Below are 17 point defects in crystals that contain copper. Their density of states near the Fermi level, maximum shift of a host atom and outward shift of the neighbours come from calculations with r2SCAN, run in the unnamed plane-wave code.

| crystal | crystal structure | defect | DOS within 0.4 eV of the Fermi level (states/eV per atom) | max. shift of a host atom (Å) | mean outward shift of neighbours (Å) |
|---|---|---|---|---|---|
| Al2Cu | antifluorite | Cu vacancy, cell of 47 atoms | 0.29 | 0.0 | −0.029 |
| LaCu7O12 | Im-3 | La-on-Cu antisite (4-fold site), cell of 40 atoms | 0.37 | 0.4 | 0.386 |
| CaCuP | P6_3/mmc | Ca vacancy, cell of 23 atoms | 0.20 | 0.1 | −0.019 |
| Al4CoCu2Ir | Cmm2 | Co vacancy, cell of 31 atoms | 0.17 | 0.1 | 0.019 |
| LuCu5 | F-43m | Cu vacancy (6-fold site), cell of 23 atoms | 0.46 | 0.1 | −0.039 |
| In3Cu8Sn | R3m | Cu vacancy (site 1 of 4), cell of 35 atoms | 0.23 | 0.1 | −0.037 |
| Cu5AgSn2 | Pmm2 | Sn vacancy (site 1 of 2), cell of 31 atoms | 0.27 | 0.3 | −0.126 |
| Cu | fcc | Cu vacancy, cell of 26 atoms | 0.26 | 0.0 | −0.024 |
| Cu2Ag10Sn3Sb | Pm | Ag vacancy (site 7 of 10), cell of 31 atoms | 0.28 | 0.7 | −0.079 |
| Cu3SbSe4 | Pmn2_1 | Cu vacancy (site 2 of 2), cell of 31 atoms | 0.34 | 0.1 | −0.067 |
| ThCu2H2 | P6/mmm | Th vacancy, cell of 29 atoms | 0.37 | 0.1 | 0.058 |
| ZnCuS2 | P-4m2 | S vacancy, cell of 31 atoms | 0.50 | 0.5 | 0.536 |
| Cu6RhIr | P-6m2 | Rh-on-Cu antisite (site 1 of 2), cell of 24 atoms | 0.84 | 0.0 | 0.021 |
| Al5Cu | P-3m1 | Al vacancy (site 2 of 5), cell of 47 atoms | 0.34 | 0.1 | −0.032 |
| NbCuPd6 | P4/mmm | Cu-on-Pd antisite (next to 4 Cu and 8 Pd), cell of 32 atoms | 0.65 | 0.0 | −0.020 |
| TiCu | P4/mmm | Ti vacancy, cell of 31 atoms | 1.15 | 0.2 | −0.051 |
| CuPd2Sn | Pmmm | Cu vacancy (next to 8 Pd and 4 Sn), cell of 31 atoms | 0.43 | 0.1 | −0.011 |

The S vacancy in ZnCuS2 has the largest outward shift of the neighbours in the table, 0.536 Å. At the other end, the Sn vacancy in Cu5AgSn2 has the smallest outward shift of the neighbours, −0.126 Å. Knowing the outward shift of the neighbours of a crystal here tells us little about its density of states near the Fermi level. The two are not clearly related.